Results for point defects in crystals that contain carbon: density of states near the Fermi level and distance to the site's neighbours

This brief records the density of states near the Fermi level and distance to the site's neighbours calculated for 14 point defects in crystals that contain carbon. All values came from PBEsol calculations run in VASP.

```
crystal	crystal structure	defect	DOS within 0.4 eV of the Fermi level (states/eV per atom)	mean distance to neighbours (Å)
Zr2HfCN2	P3m1	25% S	0.34	2.6427
Zr2Hf2C3	R3m	8.33% Cl	0.45	2.4766
Si3Ge2SnC2	R3m	12.5% P	0.13	2.4470
Mo2C	Pbcn	12.5% Si	0.60	2.3238
Zr2CN	P4/mmm	Sc-doped, cell of 32 atoms	0.22	2.3059
Si5GeC4	Cm	As-doped, cell of 30 atoms	0.14	2.2980
Hf2Al4C5	R-3m	20% N	0.13	2.2951
Zr3CN2	P-3m1	Sc-doped, cell of 24 atoms	0.26	2.2663
TaC	NiAs type	Mo-doped, cell of 36 atoms	0.44	2.2608
Hf5Al2C3	R-3m	20% Nb	0.31	2.2081
WC	WC type	O-doped, −1.5% biaxial strain in the (0001) plane, cell of 36 atoms	0.10	2.2059
Ta2Mo2CN3	P3m1	12.5% W	0.32	2.1899
ZrTi2CN2	P3m1	12.5% B	0.31	2.1817
Ta2Si3C5	I-4m2	20% N	0.48	2.0200
```

The density of states near the Fermi level and the distance to the site's neighbours showed no evident connection across these crystals. The 3 crystals that contain tantalum had a mean density of states near the Fermi level of 0.41 states/eV per atom. The others had a mean of 0.27 states/eV per atom. Mo2C with 12.5% Si had the highest density of states near the Fermi level, at 0.60 states/eV per atom, and O-doped WC the lowest, at 0.10 states/eV per atom.